Table 1 gives calculated values of density and volume per atom for 14 crystals that contain thulium. The calculations used PBE and were run in VASP. The column of mean atomic masses is derived from the formulas, not from the calculations.

```
crystal         structure  mean atomic mass (u)  density (g/cm³)  volume per atom (Å³)
KTmI4                P2/m                 119.3             4.17                  47.5
TmI4                F-43m                 135.3             4.76                  47.1
TmI4               I4/mmm                 135.3             4.88                  46.1
Tm2I3               Pm-3m                 143.7             5.74                  41.6
Na4TmSb            P4/mmm                  63.8             2.69                  39.3
Na4TmSb            P6/mmm                  63.8             3.73                  28.4
TmHgCl             P4/nmm                 135.0             9.47                  23.7
TmZnS3   cubic perovskite                  66.1             5.31                  20.7
TmAuB3               Cmcm                  79.7             7.60                  17.4
TmH             rock salt                  85.0             9.91                  14.2
TmO             CsCl type                  92.5            12.47                  12.3
TmAuB3               Amm2                  79.7            11.15                  11.9
LiTmH4               Pmmm                  30.0             5.58                   8.9
TmH3           Cu3Au type                  43.0             8.36                   8.5
```

Across the table, the volume per atom is largest for KTmI4 and smallest for TmH3. The two values are 47.5 Å³ and 8.5 Å³. Crystals with a larger volume per atom tend to have a lower density. A counterexample is found in TmHgCl and LiTmH4. With 23.7 Å³ against 8.9 Å³, TmHgCl has the larger volume per atom. With 9.47 g/cm³ against 5.58 g/cm³, its density is still higher than that of LiTmH4. Although the atoms of TmHgCl occupy more room than those of LiTmH4, TmHgCl is denser. The reason is its mean atomic mass of 135.0 u, compared with 30.0 u. Density is this mass divided by the volume per atom. The 4 crystals that contain iodine have a mean volume per atom of 45.6 Å³. The remaining crystals average 18.5 Å³.